Listed here are 10 films with (110) faces together with their ionisation energy, electron affinity and band gap. All values were obtained from PBE calculations carried out in SIESTA. The calculations start from structures previously relaxed with r2SCAN.

| crystal | crystal structure | film | ionisation energy (eV) | electron affinity (eV) | band gap (eV) |
|---|---|---|---|---|---|
| YN(110) | rock salt | 10.3 Å | 2.5 | 1.915 | 0.5 |
| MgO(110) | zinc blende | 6.5 Å | 5.3 | 2.339 | 2.9 |
| Ba2YNbO6(110) | Fm-3m | 9.0 Å | 5.0 | 2.630 | 2.4 |
| Sc4InN5(110) | I4/mmm | 9.1 Å | 3.6 | 2.754 | 0.9 |
| ZrCoSb(110) | half-Heusler | 4.3 Å | 3.6 | 3.436 | 0.2 |
| Al2AsP(110) | Pmn2_1 | 13.6 Å | 5.3 | 3.673 | 1.6 |
| GaSb(110) | zinc blende | 11.0 Å | 4.4 | 3.829 | 0.6 |
| AlAs(110) | zinc blende | 18.1 Å | 5.2 | 4.196 | 1.0 |
| Cs2PtBr6(110) | Fm-3m | 15.6 Å | 6.2 | 4.966 | 1.2 |
| GeO2(110) | rutile | 12.5 Å | 7.7 | 6.176 | 1.5 |

As a rule, though with some exceptions, the ionisation energy is higher for crystals whose band gap is larger. Compared with Cs2PtBr6(110), Ba2YNbO6(110) has a larger band gap (2.4 eV versus 1.2 eV) but a lower ionisation energy (5.0 eV versus 6.2 eV), contrary to the general pattern. Separating the 3 crystals that contain oxygen from the rest gives mean band gap values of 2.3 eV and 0.9 eV respectively. The largest band gap belongs to MgO(110) (2.9 eV), the smallest to ZrCoSb(110) (0.2 eV).